# Crystals that contain strontium compared by formation energy and volume per atom

Using Quantum ESPRESSO and PBEsol, I worked out the formation energy and volume per atom of 9 crystals that contain strontium. The results are gathered in the table.

```
crystal,formation energy (eV/atom),volume per atom (Å³)
SrHfSb2Te2 (P4mm),-0.78,27.6
BaSrZr2O6 (P4/mmm),-3.37,14.4
Ba2SrSi6 (P-3m1),-0.42,23.9
SrPd2AsP (P4mm),-0.81,18.6
SrHgTe2 (R-3m),-0.74,32.0
Sr2HfRuO6 (P4/mmm),-2.66,12.8
SrRuO3 (Cmcm),-1.86,11.8
Ba2SrIrO6 (Fm-3m),-2.14,15.5
Sr2CuO4 (I4/mmm),-1.91,12.8
```

Crystals with a larger volume per atom mostly turn out to have a higher formation energy as well. The tendency does not hold for BaSrZr2O6 compared with SrRuO3. Although the volume per atom of BaSrZr2O6 is larger (14.4 Å³ against 11.8 Å³), its formation energy, -3.37 eV/atom, is lower than the -1.86 eV/atom of SrRuO3. The highest formation energy in the table belongs to Ba2SrSi6, at -0.42 eV/atom, and the lowest to BaSrZr2O6, at -3.37 eV/atom.